Using PET-OMat-S in UPET 0.3.1, we calculated the minimum optical phonon frequency and maximum zone-centre phonon frequency without LO shift of 9 crystals that contain iridium, and the results are collected in the table below. The mean atomic mass in the table is not a calculated result, but follows directly from each formula.

```json
[
  {"crystal": "ZrIr6Si3Ge3 (P-6m2)", "min. optical phonon at Γ (cm⁻¹)": -129.49, "max. phonon at Γ, no LO shift (cm⁻¹)": 410.81, "mean atomic mass (u)": 119.0},
  {"crystal": "IrWO5 (I4mm)", "min. optical phonon at Γ (cm⁻¹)": -25.50, "max. phonon at Γ, no LO shift (cm⁻¹)": 940.10, "mean atomic mass (u)": 65.2},
  {"crystal": "Sr2VIrO6 (I4/m)", "min. optical phonon at Γ (cm⁻¹)": 34.25, "max. phonon at Γ, no LO shift (cm⁻¹)": 636.42, "mean atomic mass (u)": 51.4},
  {"crystal": "Al2PtIr (P4/mmm)", "min. optical phonon at Γ (cm⁻¹)": 59.18, "max. phonon at Γ, no LO shift (cm⁻¹)": 376.84, "mean atomic mass (u)": 110.3},
  {"crystal": "Al3CoPtIr (P4mm)", "min. optical phonon at Γ (cm⁻¹)": 66.94, "max. phonon at Γ, no LO shift (cm⁻¹)": 387.34, "mean atomic mass (u)": 87.9},
  {"crystal": "Al4NiCu2Ir (Pmmm)", "min. optical phonon at Γ (cm⁻¹)": 76.66, "max. phonon at Γ, no LO shift (cm⁻¹)": 379.69, "mean atomic mass (u)": 60.7},
  {"crystal": "PtIr7 (Fmm2)", "min. optical phonon at Γ (cm⁻¹)": 84.86, "max. phonon at Γ, no LO shift (cm⁻¹)": 188.99, "mean atomic mass (u)": 192.6},
  {"crystal": "Ir3WO8 (P2/m)", "min. optical phonon at Γ (cm⁻¹)": 97.98, "max. phonon at Γ, no LO shift (cm⁻¹)": 734.71, "mean atomic mass (u)": 74.0},
  {"crystal": "NiIr3 (P4/mmm)", "min. optical phonon at Γ (cm⁻¹)": 99.59, "max. phonon at Γ, no LO shift (cm⁻¹)": 242.73, "mean atomic mass (u)": 158.8}
]
```

- A higher mean atomic mass tends to go with a lower maximum zone-centre phonon frequency without LO shift in this table.
- One pair that breaks the pattern is ZrIr6Si3Ge3 and Al4NiCu2Ir. Although ZrIr6Si3Ge3 has a higher mean atomic mass (119.0 u, compared with 60.7 u for Al4NiCu2Ir), its maximum zone-centre phonon frequency without LO shift is higher (410.81 cm⁻¹, compared with 379.69 cm⁻¹).
- IrWO5 has the highest maximum zone-centre phonon frequency without LO shift in the table, 940.10 cm⁻¹, and PtIr7 the lowest maximum zone-centre phonon frequency without LO shift, 188.99 cm⁻¹.
- Those 3 crystals that contain oxygen come out at 770.41 cm⁻¹ for the mean maximum zone-centre phonon frequency without LO shift, and the remaining crystals at 331.07 cm⁻¹.

Where the table gives a negative phonon frequency, it is really reporting an imaginary one. The structure in this form is therefore not stable. It is worth remembering that such calculations say nothing about whether every one of these crystals can be synthesised. Some are known only as predictions.